Here we look at 10 single layers. For each one, the electron affinity, band gap and ionisation energy were computed with HSE06@PBE, using GPAW, and the results are collected in the table. Before these calculations, the crystal structures had been relaxed with a different method, PBEsol.

| crystal | electron affinity (eV) | band gap (eV) | ionisation energy (eV) |
|---|---|---|---|
| MgIn2Se4 | 4.185 | 1.7 | 5.8 |
| Bi6Te6Se2S | 4.293 | 1.4 | 5.7 |
| PbTe | 3.080 | 1.5 | 4.6 |
| GeO | 2.685 | 3.7 | 6.3 |
| BiSb3TeSe5 | 4.621 | 1.0 | 5.6 |
| AlHO2 | 1.120 | 5.9 | 7.0 |
| WMo3Se8 | 3.329 | 2.0 | 5.4 |
| CdPb5O6 | 2.106 | 3.3 | 5.4 |
| GaN | 2.631 | 3.6 | 6.2 |
| GeI2 | 3.325 | 2.8 | 6.1 |

As a rough rule, crystals with a larger electron affinity tend to have a smaller band gap. Not every pair follows this rule. GeO has a larger electron affinity than CdPb5O6 (2.685 eV against 2.106 eV), yet its band gap is larger: 3.7 eV against 3.3 eV.

We can also point to WMo3Se8 and PbTe as an exception. The values of electron affinity are 3.329 eV and 3.080 eV, so WMo3Se8 has the larger electron affinity. Its band gap, though, is larger than that of PbTe, with 2.0 eV against 1.5 eV. Start by finding the ends of the range. BiSb3TeSe5 has the largest electron affinity in the table, 4.621 eV, and AlHO2 has the smallest electron affinity, 1.120 eV. Splitting the table helps here. Crystals that contain oxygen, 3 in all, average 1.970 eV in electron affinity, and the rest average 3.638 eV.